# Computed substitution energy and distance to the site's neighbours for a set of phosphorus-doped crystals

The substitution energy and distance to the site's neighbours given here for 16 phosphorus-doped crystals were obtained by calculation, with PBE as the method and the unnamed code as the code.

| crystal | crystal structure | defect | substitution energy (eV) | mean distance to neighbours (Å) |
|---|---|---|---|---|
| HfSiO4 | I4_1/amd | P-doped, cell of 36 atoms | 8.38 | 2.069 |
| MgZn2Cd2S5 | R3m | P-doped, cell of 40 atoms | 3.10 | 2.468 |
| NbN | WC type | P-doped, −0.5% biaxial strain in the (0001) plane, cell of 54 atoms | 2.80 | 2.344 |
| Zr3Hf2S10 | – | P-doped, sheet, cell of 30 atoms | 2.69 | 2.581 |
| TiSnSe3S | – | P-doped, sheet, cell of 36 atoms | 2.07 | 2.428 |
| TiMo7N8 | P3m1 | P-doped, cell of 32 atoms | 1.82 | 2.350 |
| Zn2Cd2Te3Se | R3m | P-doped, cell of 32 atoms | 1.74 | 2.515 |
| CsFeS2 | Immm | P-doped, cell of 32 atoms | 1.61 | 2.135 |
| Si4GeSnC4 | Cm | P-doped, cell of 30 atoms | 1.47 | 1.855 |
| CdHgTeS | P-4m2 | P-doped, cell of 32 atoms | 1.32 | 2.519 |
| Zr4HfC2N3 | Cm | P-doped, cell of 30 atoms | 1.18 | 2.473 |
| Hg2TeS | P-4m2 | P-doped, −0.5% biaxial strain in the (001) plane, cell of 32 atoms | 0.89 | 2.505 |
| Mo3B2 | P4/mbm | P-doped, cell of 30 atoms | 0.80 | 2.131 |
| Ge15Sn | Cm | P-doped, cell of 32 atoms | 0.42 | 2.457 |
| InAs | zinc blende | P-doped, cell of 32 atoms | 0.03 | 2.606 |
| La2C3 | I-43d | P-doped, cell of 40 atoms | -1.19 | 1.789 |

The substitution energy gives little indication of the distance to the site's neighbours here, since the two do not follow each other in any clear way. Looking at the distance to the site's neighbours column, P-doped InAs stands at the top with 2.606 Å, whereas P-doped La2C3, at 1.789 Å, has the smallest distance to the site's neighbours of the table. A mean distance to the site's neighbours of 2.039 Å is found for the 3 crystals that contain carbon, and one of 2.393 Å for the remaining crystals.